# Calculated maximum atomic spin moment and maximum gap near the Fermi level for a set of point defects in crystals that contain oxygen

The table lists the maximum atomic spin moment and maximum gap near the Fermi level of 7 point defects in crystals that contain oxygen, calculated at the PBE level with Quantum ESPRESSO. The crystal structures were relaxed beforehand with PBEsol.

```
crystal    crystal structure                        defect  max. spin moment of an atom (μB)  max. gap near the Fermi level (eV)
Al2O3                   R-3c  Al vacancy, cell of 39 atoms                              0.36                                 5.8
CsReO4              I4_1/amd    Mo-doped, cell of 24 atoms                              0.21                                 4.0
ZrO2                P4_2/nmc                        25% Ta                              0.31                                 3.8
Si3GeO8                 C2/m     N-doped, cell of 36 atoms                              0.54                                 3.0
ZrTiPb2O6               I4mm                       16.7% N                              0.55                                 1.6
Zr3HfO8                P-4m2                       12.5% N                              0.62                                 1.2
MoO3                       –                 25% Ta, sheet                              0.56                                 1.2
```

A larger maximum gap near the Fermi level is, for the most part, accompanied by a smaller maximum atomic spin moment. One departure from the trend concerns the Al vacancy in Al2O3 and Mo-doped CsReO4: the maximum gap near the Fermi level of the Al vacancy in Al2O3 is larger (5.8 eV versus 4.0 eV), yet its maximum atomic spin moment (0.36 μB) is larger than that of Mo-doped CsReO4 (0.21 μB).